## Density of states near the Fermi level, volume per atom, Fermi velocity and band gap of crystals with the half-Heusler structure

Below are 9 crystals with the half-Heusler structure. Their density of states near the Fermi level, volume per atom, Fermi velocity and band gap were calculated with r2SCAN. The program was VASP.

```
crystal  DOS within 0.2 eV of the Fermi level (states/eV per atom)  volume per atom (Å³)  mean Fermi velocity (×10⁵ m/s)  band gap (eV)
ErNiSb                                                        2.09                20.666                            0.19          0.000
HfAlPd                                                        1.69                19.594                            1.64          0.000
HfWSi                                                         0.95                19.410                            2.09          0.000
VWSi                                                          0.61                17.005                            3.96          0.000
LiPtSi                                                        0.42                15.344                            8.71          0.000
GaAgSi                                                        0.25                18.390                            9.38          0.000
AgHgO                                                         0.23                16.637                            7.15          0.000
AlCuGe                                                        0.17                16.621                            7.43          0.000
LiScSn                                                        0.16                21.039                            4.04          0.000
```

Crystals with a larger volume per atom mostly have a lower Fermi velocity. Compare GaAgSi with AgHgO. GaAgSi has a volume per atom of 18.390 Å³, AgHgO one of 16.637 Å³. Still, GaAgSi has a higher Fermi velocity, with 9.38 ×10⁵ m/s against 7.15 ×10⁵ m/s.

Compare LiScSn with HfAlPd. The volume per atom is 21.039 Å³ for LiScSn and 19.594 Å³ for HfAlPd. LiScSn thus has the larger volume per atom. Its Fermi velocity is nevertheless higher, with 4.04 ×10⁵ m/s versus 1.64 ×10⁵ m/s. This is another exception. LiScSn has the largest volume per atom, with 21.039 Å³. LiPtSi has the smallest, with 15.344 Å³.